**Crystals that contain carbon: minimum direct gap and mean nearest-neighbour distance**

Listed below are 6 crystals that contain carbon, each with its minimum direct gap and mean nearest-neighbour distance, all calculated with revPBE as implemented in VASP 6.6.1.

\begin{tabular}{lrrr}
\hline
crystal & structure & minimum direct gap (eV) & mean nearest-neighbour distance (Å) \\
\hline
SnC & P6\_3mc & 0.6 & 2.212 \\
VTlC2 & R3m & 0.6 & 1.992 \\
Si3SnC4 & Amm2 & 1.3 & 1.932 \\
VAlC2 & R3m & 1.4 & 1.915 \\
SiC & P6\_3mc & 3.3 & 1.900 \\
SiC & wurtzite & 3.9 & 1.899 \\
\hline
\end{tabular}

At the extremes of the table are SnC, whose mean nearest-neighbour distance of 2.212 Å is the largest mean nearest-neighbour distance listed, and SiC (wurtzite), whose mean nearest-neighbour distance of 1.899 Å is the smallest mean nearest-neighbour distance. The table shows a broad inverse tendency: where the mean nearest-neighbour distance is larger, the minimum direct gap is usually smaller.